Calculated linear thermal expansion coefficient at 300 K, entropy at 298 K, volume per atom and longitudinal speed of sound for crystals that contain indium

We ran PBEsol calculations in VASP for 20 crystals that contain indium, and the table gives their linear thermal expansion coefficient at 300 K, entropy at 298 K, volume per atom and longitudinal speed of sound.

| crystal | linear thermal expansion at 300 K (×10⁻⁶/K) | entropy at 298 K (J/(K·mol of atoms)) | volume per atom (Å³) | longitudinal speed of sound (km/s) |
|---|---|---|---|---|
| InNi (P6/mmm) | 11 | 36 | 16.78 | 4.8 |
| GaIn2P3 (P3m1) | 4 | 31 | 23.61 | 5.1 |
| InNiSn (half-Heusler) | 15 | 38 | 19.30 | 4.3 |
| GaInO2 (R-3m) | 9 | 23 | 12.68 | 5.9 |
| In4SbP3 (P-43m) | 5 | 36 | 27.57 | 4.3 |
| In2S3 (R-3c) | 9 | 33 | 21.97 | 4.8 |
| Al3InP4 (Pm) | 3 | 24 | 21.58 | 6.6 |
| In2Pt (antifluorite) | 11 | 43 | 21.57 | 3.7 |
| AlInHgSe4 (I-4) | 8 | 40 | 27.14 | 3.1 |
| AlIn2P3 (I-4m2) | 4 | 29 | 23.59 | 5.4 |
| GaIn3N4 (Cm) | 4 | 22 | 14.40 | 5.8 |
| AlIn4As5 (I-4m2) | 4 | 38 | 27.08 | 4.3 |
| Ga3InN4 (Cm) | 4 | 18 | 12.34 | 6.7 |
| ZnAlInSe4 (I-4) | 8 | 36 | 24.92 | 3.7 |
| InPS4 (I-4) | 15 | 30 | 23.83 | 3.5 |
| LuIn3 (Cu3Au type) | 18 | 46 | 23.18 | 3.3 |
| Ti3InC (Pm-3m) | 7 | 24 | 14.81 | 6.9 |
| Na3Sc2InS6 (C2/m) | 17 | 30 | 20.08 | 5.5 |
| ScInPd2 (Heusler) | 13 | 40 | 17.06 | 4.6 |
| AlIn2Sb3 (Imm2) | 5 | 41 | 32.71 | 3.8 |

Of all entries, LuIn3 has the highest entropy at 298 K (46 J/(K·mol of atoms)) and Ga3InN4 the lowest entropy at 298 K (18 J/(K·mol of atoms)). The entropy at 298 K and the longitudinal speed of sound tend to move in opposite directions: a higher entropy at 298 K usually comes with a lower longitudinal speed of sound.

Compare ScInPd2 with InPS4. With 40 J/(K·mol of atoms), ScInPd2 has a higher entropy at 298 K than InPS4 (30 J/(K·mol of atoms)), and still its longitudinal speed of sound of 4.6 km/s is higher than that of InPS4, which is 3.5 km/s. Of the crystals in the table, 4 contain gallium. Their mean entropy at 298 K is 24 J/(K·mol of atoms), and that of the others is 35 J/(K·mol of atoms).